Using Quantum ESPRESSO at the TPSS level, the effective electron mass and minimum direct gap were computed for 6 crystals that contain fluorine, and the table below reports them. Before these calculations, the crystal structures had been relaxed with a different method, PBEsol. Unlike the other columns, the mean atomic mass comes from the formula of each crystal rather than from the calculations.

```
crystal,structure,mean atomic mass (u),electron mass (mₑ),minimum direct gap (eV)
CaF2,fluorite,26.0,0.56,8.22
BaClF,P4/nmm,63.9,0.55,5.65
BaBrF,P4/nmm,78.7,0.51,4.96
BaIF,P4/nmm,94.4,0.46,4.02
RbCdF3,cubic perovskite,51.0,0.44,5.14
RbBr2F,P4/mmm,66.1,0.38,1.91
```

Among all entries, CaF2 shows the largest effective electron mass and RbBr2F the smallest effective electron mass, with values of 0.56 mₑ and 0.38 mₑ respectively. In general, a larger minimum direct gap goes along with a larger effective electron mass in these crystals, with some exceptions. A counterexample appears with RbCdF3 and BaBrF: with 5.14 eV against 4.96 eV, RbCdF3 has the larger minimum direct gap, and still its effective electron mass is smaller, at 0.44 mₑ compared with 0.51 mₑ.